Calculated maximum atomic spin moment and gap between filled and empty levels of point defects in crystals that contain oxygen

This table holds 7 point defects in crystals that contain oxygen. The maximum atomic spin moment and gap between filled and empty levels shown for each were calculated with revTPSS in VASP. The crystal structures come from an earlier relaxation with r2SCAN.

```json
[
  {"crystal": "CaSnO3", "crystal structure": "R-3", "defect": "25% Ga", "max. spin moment of an atom (μB)": 0.151, "gap between filled and empty levels (eV)": 0.000},
  {"crystal": "Al2CdSO3", "crystal structure": "R-3m", "defect": "Ag-doped, cell of 28 atoms", "max. spin moment of an atom (μB)": 0.211, "gap between filled and empty levels (eV)": 0.000},
  {"crystal": "ZnAl4CdO8", "crystal structure": "F-43m", "defect": "Al vacancy, cell of 27 atoms", "max. spin moment of an atom (μB)": 0.443, "gap between filled and empty levels (eV)": 0.000},
  {"crystal": "K2WO4", "crystal structure": "C2/m", "defect": "Ta-doped, cell of 28 atoms", "max. spin moment of an atom (μB)": 0.474, "gap between filled and empty levels (eV)": 0.282},
  {"crystal": "SrHfO3", "crystal structure": "Cmcm", "defect": "8.33% N", "max. spin moment of an atom (μB)": 0.510, "gap between filled and empty levels (eV)": 0.112},
  {"crystal": "MgZnSn4O10", "crystal structure": "Amm2", "defect": "5% N", "max. spin moment of an atom (μB)": 0.528, "gap between filled and empty levels (eV)": 1.065},
  {"crystal": "Li7NbO6", "crystal structure": "R3", "defect": "Nb interstitial, cell of 29 atoms", "max. spin moment of an atom (μB)": 0.729, "gap between filled and empty levels (eV)": 0.149}
]
```

As a rule, where the gap between filled and empty levels is larger, the maximum atomic spin moment is larger too. Among the exceptions I count Ta-doped K2WO4 and SrHfO3 with 8.33% N. Here the crystal with the larger gap between filled and empty levels, Ta-doped K2WO4 (0.282 eV against 0.112 eV), has the smaller maximum atomic spin moment (0.474 μB against 0.510 μB).